Calculations with GLLB-SC, performed in GPAW 26.7.0, provide the effective electron mass, effective hole mass and band gap of the 15 crystals that contain lead tabulated below. All calculations used structures that had previously been relaxed with r2SCAN. No calculation is involved in the mean atomic mass, which is fixed by the chemical formula.

| crystal | structure | mean atomic mass (u) | electron mass (mₑ) | hole mass (mₑ) | band gap (eV) |
|---|---|---|---|---|---|
| PbZrO3 | Amm2 | 69.28 | 0.398 | 0.7 | 4.791 |
| Si9Pb | I-4 | 46.00 | 0.271 | 0.2 | 0.871 |
| HgPb3Se2S2 | Cm | 130.53 | 0.345 | 0.5 | 1.030 |
| Zn2CdHg2PbS6 | P1 | 86.99 | 0.471 | 0.7 | 1.532 |
| ZrHfPb2O6 | R3m | 78.01 | 0.401 | 1.0 | 5.302 |
| BePb2SeS2 | P3m1 | 94.42 | 0.663 | 0.7 | 1.615 |
| PbClF | P4/nmm | 87.22 | 0.491 | 1.1 | 5.903 |
| HgPb5S6 | P-6m2 | 119.08 | 0.415 | 0.3 | 0.648 |
| Zn5PbTe6 | P3m1 | 108.31 | 0.649 | 0.4 | 1.304 |
| CaTiPb2O6 | P4mm | 59.83 | 0.441 | 0.9 | 1.571 |
| SnPbO3 | Amm2 | 74.78 | 0.311 | 1.1 | 2.871 |
| Cd2PbSe3 | P3m1 | 111.49 | 0.252 | 0.9 | 1.831 |
| ZnPbSeS | Pmm2 | 95.90 | 0.340 | 0.6 | 1.153 |
| Ti4Pb2O9F2 | C2/m | 46.34 | 2.066 | 2.1 | 4.134 |
| CsPbI3 | cubic perovskite | 144.16 | 0.196 | 0.2 | 2.420 |

Among the entries, PbClF has the largest band gap, at 5.903 eV, and HgPb5S6 has the smallest band gap, at 0.648 eV. In general, the effective hole mass is larger where the band gap is larger. A counterexample is provided by CsPbI3 and ZnPbSeS. The former has the larger band gap, 2.420 eV as opposed to 1.153 eV, but the smaller effective hole mass, 0.2 mₑ as opposed to 0.6 mₑ. A comparison of group means shows that the 5 crystals that contain sulfur average 1.196 eV in band gap, and the others 3.100 eV.